For 8 crystals of space group Imm2, the band gap and density are given in the following table. The values were obtained from calculations with LDA in CP2K. Unlike the other values, the mean atomic mass is not a calculated result. It is taken from the formula.

```
crystal      band gap (eV)  density (g/cm³)  mean atomic mass (u)
Ga3In2As3P2            0.2              5.2                  72.6
Si2Ge                  0.5              3.5                  42.9
SiGe3Sn2               0.0              5.4                  80.6
SiSn                   0.0              4.7                  73.4
As3N5                  1.3              5.6                  36.9
SiGe2Sn3               0.0              5.5                  88.2
B3Sb2As                0.7              6.1                  58.5
Cu2GeSe3               0.0              5.8                  72.8
```

When the mean band gap is taken separately, 0.7 eV is obtained for the 3 crystals that contain arsenic and 0.1 eV for the others. It can be seen that mean atomic mass and band gap mostly run in opposite directions: the crystals with a higher mean atomic mass usually have a smaller band gap. Not all crystals follow the trend, as B3Sb2As and Si2Ge show. The mean atomic mass is higher for B3Sb2As (58.5 u versus 42.9 u), but the band gap of B3Sb2As, 0.7 eV, is larger than that of Si2Ge, 0.5 eV.